The following data cover 16 crystals that contain carbon. For each, the table gives the volume per atom and density, calculated with PBEsol in GPAW 26.7.0.

```
crystal             volume per atom (Å³)  density (g/cm³)
W3SiC4 (P-43m)                     12.12             10.8
Ge7Sn8C (F-43m)                    26.70              5.7
Ge5C (P3m1)                        19.24              5.4
VW4C5 (P-6m2)                      10.08             13.9
V2GaC (R3m)                        11.66              6.5
TaSiC2 (P-4m2)                     12.26              7.9
GeCO4 (F-43m)                      15.22              2.7
Si2Pb3C3 (Pm)                      20.94              7.1
Sc2C (R-3m)                        17.24              3.3
Ge2Sn3C3 (Cmm2)                    18.17              6.1
Ge6SnC (Cm)                        20.89              5.6
Zr2HfWC4 (Cm)                      11.81             10.4
Hf5NbC4 (P-3m1)                    14.60             11.8
ZrNbC2 (P4/nmm)                    11.78              7.3
Hf2Nb3SiCN3 (Imm2)                 12.24              9.7
Hf2TaC2N (P-3m1)                   11.57             13.8
```

Broadly, the density moves against the volume per atom: a larger volume per atom mostly goes with a lower density. Compare Hf5NbC4 with V2GaC: the volume per atom of Hf5NbC4 is larger (14.60 Å³ against 11.66 Å³), while its density is higher (11.8 g/cm³ against 6.5 g/cm³). This runs against the tendency.

For Hf5NbC4, the larger volume per atom would by itself give a lower density than for V2GaC. Its atoms, however, are heavier on average (103.3 u against 45.9 u), and this is what makes Hf5NbC4 the denser of the two. Of the crystals listed, 3 contain tin. Their mean volume per atom is 21.92 Å³, while that of the others is 13.90 Å³.